Entries: 9 niobium-doped crystals that contain oxygen. Columns: change in volume per atom, substitution energy and maximum gap near the Fermi level, as calculated with PBEsol in VASP.

| crystal | crystal structure | defect | change in volume (%) | substitution energy (eV) | max. gap near the Fermi level (eV) |
|---|---|---|---|---|---|
| Zr3HfO8 | P-4m2 | Nb-doped, cell of 48 atoms | -0.4 | 3.335 | 3.441 |
| ZrO2 | P2_1/c | Nb-doped, cell of 24 atoms | -0.8 | 3.189 | 3.061 |
| HfTiO4 | I-4m2 | Nb-doped, −1.6% biaxial strain in the (001) plane, cell of 30 atoms | 1.0 | 1.358 | 2.799 |
| TiO2 | I4_1/amd | Nb-doped, cell of 30 atoms | 1.3 | 1.214 | 2.200 |
| K3Mo2IO7 | P6_3/mmc | Nb-doped, cell of 26 atoms | 0.8 | -0.002 | 2.045 |
| Ta2O5 | Cmmm | Nb-doped, cell of 28 atoms | -0.1 | 0.549 | 1.995 |
| BaSrTi2O6 | Amm2 | Nb-doped, cell of 40 atoms | 0.7 | 0.965 | 1.867 |
| WO3 | P4/nmm | Nb-doped, −1% biaxial strain in the (001) plane, cell of 32 atoms | 0.5 | 0.119 | 0.814 |
| WSnO5 | Pmc2_1 | Nb-doped, cell of 28 atoms | -0.2 | -4.663 | 0.540 |

In most cases a higher substitution energy comes with a larger maximum gap near the Fermi level. Not every pair follows this. For Nb-doped BaSrTi2O6 the substitution energy is 0.965 eV, for Nb-doped K3Mo2IO7 it is -0.002 eV, yet the maximum gap near the Fermi level of Nb-doped BaSrTi2O6, at 1.867 eV, is smaller than the 2.045 eV of Nb-doped K3Mo2IO7.

All defects are taken as neutral. Energies refer to exchange of atoms with the pure elements.